### Computed surface energy, density of states near the Fermi level, work function and mean nearest-neighbour distance of selected films with (001) faces

This table contains 9 films with (001) faces together with their surface energy, density of states near the Fermi level, work function and mean nearest-neighbour distance, each calculated with PBEsol as implemented in VASP 6.6.1.

```
crystal,crystal structure,film,surface energy (J/m²),DOS within 0.2 eV of the Fermi level (states/eV per atom),work function (eV),mean nearest-neighbour distance (Å)
MgAl(001),P2/m,15.1 Å,0.6,0.389,3.75,2.88
CoNiB2(001),P2_1/m,10.7 Å,2.6,0.501,4.71,1.92
AgW2(001),Fmmm,20.8 Å,4.1,0.751,5.76,2.70
Nb(001),bcc,19.6 Å,2.6,1.294,3.68,2.79
Ru(001),fcc,15.1 Å,3.5,1.310,5.02,2.60
NiSi(001),Pnma,11.0 Å,2.1,0.371,4.46,2.26
Ga2Cu(001),P4/mmm,5.8 Å,1.0,0.494,4.47,2.62
Ag(001),fcc,16.2 Å,1.1,0.262,4.38,2.85
Ir(001),fcc,11.5 Å,3.3,0.974,5.70,2.66
```

A higher density of states near the Fermi level is mostly accompanied by a higher surface energy in this table. An exception is MgAl(001): its density of states near the Fermi level is higher than that of Ag(001) (0.389 states/eV per atom against 0.262 states/eV per atom), yet its surface energy is lower (0.6 J/m² against 1.1 J/m²).